**Computed defect formation energy, gap between filled and empty levels and outward shift of the neighbours for point defects in crystals that contain silicon**

Below, 9 point defects in crystals that contain silicon are listed together with their defect formation energy, gap between filled and empty levels and outward shift of the neighbours. All values were computed in the unnamed code with r2SCAN.

```
crystal     crystal structure                                      defect  defect formation energy (eV)  gap between filled and empty levels (eV)  mean outward shift of neighbours (Å)
CaCdSi2O6                C2/c         Cd-on-Ca antisite, cell of 40 atoms                           4.6                                     3.855                                 -0.03
SiGe3Sn2N8                R3m         Sn-on-Ge antisite, cell of 28 atoms                           0.7                                     1.872                                  0.09
Si3SnO8                  C2/m  Si vacancy (site 2 of 2), cell of 47 atoms                          14.6                                     0.000                                  0.11
SiC                    P6_3mc  Si vacancy (site 2 of 3), cell of 47 atoms                           7.3                                     0.515                                  0.27
SiGe                 wurtzite                Ge vacancy, cell of 35 atoms                           3.7                                     0.000                                 -0.19
YTaSi2O8                I-4m2  Si vacancy (site 1 of 2), cell of 35 atoms                          11.7                                     2.439                                 -0.24
Si5GeN8                    Pm   N vacancy (site 2 of 8), cell of 27 atoms                           4.7                                     0.340                                 -0.09
NiRuSiGe                 P2_1         Si-on-Ru antisite, cell of 32 atoms                           3.6                                     0.000                                  0.00
SiGe3O8                  C2/m         Ge-on-Si antisite, cell of 48 atoms                           3.1                                     3.186                                  0.07
```

The defect formation energy ranges from 0.7 eV for the Sn-on-Ge antisite in SiGe3Sn2N8 to 14.6 eV for the Si vacancy in Si3SnO8. Neither a rising nor a falling trend of the gap between filled and empty levels with the defect formation energy can be identified in these data. The 5 crystals that contain germanium have a mean defect formation energy of 3.2 eV, compared with 9.5 eV for the others.

The pure elements serve as the reference for the exchanged atoms, and all defects are neutral.